PBE calculations in VASP 6.6.1 gave the density and mean nearest-neighbour distance listed here for 7 crystals that contain zirconium.

| crystal | structure | density (g/cm³) | mean nearest-neighbour distance (Å) |
|---|---|---|---|
| K2ZrB2O6 | R-3m | 3.23 | 1.72 |
| ZrHfSi2O8 | Cmmm | 6.01 | 1.86 |
| Sr2ZrHfO6 | C2/m | 6.39 | 2.18 |
| Zr3Mo3CN5 | P3m1 | 7.94 | 2.21 |
| ZrTaNb4N6 | P3m1 | 9.16 | 2.21 |
| Ba4Zr3SnO12 | P4/mmm | 6.28 | 2.27 |
| Zr2Co2BiSb | P-4m2 | 8.97 | 2.66 |

On the whole, the mean nearest-neighbour distance is larger where the density is higher. One exception is Zr3Mo3CN5 compared with Ba4Zr3SnO12: a higher density (7.94 g/cm³ against 6.28 g/cm³), but a smaller mean nearest-neighbour distance (2.21 Å against 2.27 Å). Of all entries, ZrTaNb4N6 has the highest density (9.16 g/cm³) and K2ZrB2O6 the lowest density (3.23 g/cm³).

The PBE densities are likely slightly too low, because PBE usually overestimates volumes a little.